For 8 crystals of three elements, we calculated the volume per atom and density of states near the Fermi level with optB86b-vdW as implemented in VASP 6.6.1.

| crystal | volume per atom (Å³) | DOS within 0.2 eV of the Fermi level (states/eV per atom) |
|---|---|---|
| Al5RhMo2 (P4/mmm) | 14.9 | 0.754 |
| NbSeS (P-3m1) | 20.8 | 0.908 |
| Ni3IrSi4 (Pm) | 12.8 | 0.272 |
| SrGeO3 (cubic perovskite) | 11.4 | 0.088 |
| TiCu2W (Pmm2) | 14.0 | 0.801 |
| Ta2VSi6 (Fmmm) | 14.1 | 0.340 |
| ThTc2Si2 (I4/mmm) | 17.7 | 0.990 |
| AlBP2 (P-3m1) | 13.9 | 0.294 |

NbSeS shows the largest volume per atom, 20.8 Å³. At the other end, SrGeO3 has the smallest volume per atom, 11.4 Å³. Crystals with a higher density of states near the Fermi level tend to have a larger volume per atom as well. The tendency does not hold for TiCu2W and Al5RhMo2. Although TiCu2W has a higher density of states near the Fermi level, 0.801 states/eV per atom compared with 0.754 states/eV per atom, its volume per atom of 14.0 Å³ is smaller than the 14.9 Å³ of Al5RhMo2.